The table below lists the minimum direct gap, volume per atom and density of 12 crystals that contain zirconium, all calculated with PBEsol in VASP.

```
crystal	minimum direct gap (eV)	volume per atom (Å³)	density (g/cm³)
ZrHf2O6 (Immm)	3.5	10.642	9.4
ZrHfSnO6 (P3m1)	3.1	10.807	8.3
Zr3Hf2O10 (R-3m)	3.7	10.722	8.2
Zr2HfO6 (Immm)	3.6	10.742	7.8
ZrHf2GeO8 (P2/m)	2.6	11.724	7.7
ZrHfO4 (P2_12_12)	4.4	12.164	7.6
Sr2ZrTi2SnPb2O12 (I4mm)	1.8	12.995	6.9
LaLuZr2O7 (Imma)	3.0	13.261	6.9
Sr2ZrPbO6 (P4/m)	1.7	14.223	6.7
ZrSi2GeO8 (P-1)	2.5	9.354	5.1
LiZr2BiSe6 (Pmm2)	0.9	28.455	5.1
ZrTi3O8 (Immm)	2.1	10.938	4.6
```

On the whole, the density is higher where the minimum direct gap is larger, although the trend is not strict. An example of an exception is provided by ZrHfO4 and ZrHfSnO6. The minimum direct gap is larger for ZrHfO4 (4.4 eV) than for ZrHfSnO6 (3.1 eV), but the density is lower for ZrHfO4, at 7.6 g/cm³ against 8.3 g/cm³. It should be kept in mind that such calculations say nothing about whether every one of these crystals can be synthesised. Some are known only on paper.